### A comparison of mean nearest-neighbour distance, effective hole mass and density across crystals of space group P4/mmm

The table below lists the mean nearest-neighbour distance, effective hole mass and density of 6 crystals of space group P4/mmm, all calculated with PBE in VASP.

```
crystal	mean nearest-neighbour distance (Å)	hole mass (mₑ)	density (g/cm³)
KYHf2O6	2.2011	1.6	7.1
HfTi2Ge3O9	2.0992	1.6	5.7
CsRbSn2I6	3.4014	0.1	4.1
CsPbBr2Cl	3.1846	0.2	4.3
Ca2TiSnO6	2.1163	1.4	4.5
Cs2CdPbBr2Cl4	2.9690	0.4	4.1
```

Crystals whose density is higher mostly turn out to have a larger effective hole mass as well. One exception concerns CsPbBr2Cl and Cs2CdPbBr2Cl4. The density is higher for CsPbBr2Cl (4.3 g/cm³) than for Cs2CdPbBr2Cl4 (4.1 g/cm³), while the effective hole mass of CsPbBr2Cl, at 0.2 mₑ, is smaller than that of Cs2CdPbBr2Cl4, at 0.4 mₑ. Averaged over the 3 crystals that contain oxygen, the density is 5.8 g/cm³, compared with 4.2 g/cm³ for the rest.